Values: volume per atom and Debye temperature of 14 crystals of three elements, obtained from PET-MAD-S 1.6 calculations run in UPET. The column of mean atomic mass is taken from the formula alone.

| crystal | mean atomic mass (u) | volume per atom (Å³) | elastic Debye temperature (K) |
|---|---|---|---|
| CaCd2P2 (P-3m1) | 65.37 | 22.4 | 314 |
| AgBO2 (I-42d) | 37.67 | 9.2 | 564 |
| W3P2N (R32) | 104.58 | 13.0 | 434 |
| AlCu2Ag (P-3m1) | 65.49 | 13.9 | 344 |
| Cd4SeS3 (P3m1) | 78.10 | 26.2 | 197 |
| Hf2SiSn (P2_1/m) | 125.94 | 19.7 | 294 |
| Sr2AsBr (R-3m) | 82.52 | 33.0 | 224 |
| ZnSiN2 (P2_1/c) | 30.37 | 10.8 | 668 |
| Nb2VC3 (Immm) | 45.46 | 10.6 | 708 |
| CuAsF4 (Cmmm) | 35.74 | 13.6 | 250 |
| TiV3Rh12 (Im-3m) | 89.73 | 13.5 | 488 |
| Al5In3P8 (P3m1) | 45.45 | 22.4 | 403 |
| Ti3NbSi4 (Pm) | 43.61 | 14.9 | 613 |
| W2SiC (P-6m2) | 101.94 | 12.5 | 470 |

Of all entries, Nb2VC3 has the highest Debye temperature, at 708 K, while Cd4SeS3 has the lowest, at 197 K. Where the Debye temperature is higher, the volume per atom tends to be smaller. The trend fails for Al5In3P8 against CuAsF4. With the higher Debye temperature (403 K against 250 K), Al5In3P8 has the larger volume per atom (22.4 Å³ against 13.6 Å³).